## A table of volume per atom and maximum zone-centre phonon frequency without LO shift for crystals that contain aluminium

Calculations with MACE-MPA-0 in MACE supply the volume per atom and maximum zone-centre phonon frequency without LO shift of 16 crystals that contain aluminium, which the following table sets side by side. Unlike the other columns, the mean atomic mass needs no calculation beyond the formula itself.

| crystal | structure | mean atomic mass (u) | volume per atom (Å³) | max. phonon at Γ, no LO shift (cm⁻¹) |
|---|---|---|---|---|
| Hf5Al2C3 | R-3m | 98.24 | 15.8 | 574 |
| HfTaAl4C5 | R3m | 47.95 | 11.6 | 712 |
| AlInCdO4 | Imma | 45.46 | 12.5 | 628 |
| Sc2AlGaCd2O8 | Pm | 38.53 | 12.4 | 639 |
| TaMn2AlO6 | Fm-3m | 41.38 | 11.4 | 882 |
| Al2Ni | antifluorite | 37.55 | 15.2 | 302 |
| Al2Ga3InAs6 | P31m | 68.96 | 24.6 | 338 |
| AlGaIn2Sb4 | Pmm2 | 101.67 | 32.8 | 278 |
| ZnAl2Ni | P2_1/m | 44.51 | 14.1 | 317 |
| LuAlBi2O6 | P4/mmm | 71.59 | 13.1 | 776 |
| LaLu2AlO6 | P3m1 | 61.18 | 12.8 | 640 |
| TaNbAl6 | C2/m | 54.47 | 15.3 | 371 |
| La2MnAlO6 | P4/mmm | 45.57 | 11.7 | 581 |
| Ca3LaTaAl3O12 | Amm2 | 35.65 | 11.4 | 827 |
| La2AlRuO6 | Fm-3m | 50.19 | 11.9 | 712 |
| AlHO2 | Pmn2_1 | 15.00 | 7.3 | 2353 |

- AlHO2 has the highest maximum zone-centre phonon frequency without LO shift in the table, 2353 cm⁻¹, while AlGaIn2Sb4 has the lowest, 278 cm⁻¹.
- Sort the crystals by volume per atom, and their maximum zone-centre phonon frequencies without LO shift mostly run the other way.
- Compare LuAlBi2O6 with La2MnAlO6. The volume per atom is larger for LuAlBi2O6, 13.1 Å³ against 11.7 Å³, and still the maximum zone-centre phonon frequency without LO shift of LuAlBi2O6 is higher: 776 cm⁻¹ against 581 cm⁻¹.
- On average, the maximum zone-centre phonon frequency without LO shift comes to 893 cm⁻¹ for the 9 crystals that contain oxygen and to 413 cm⁻¹ for the rest.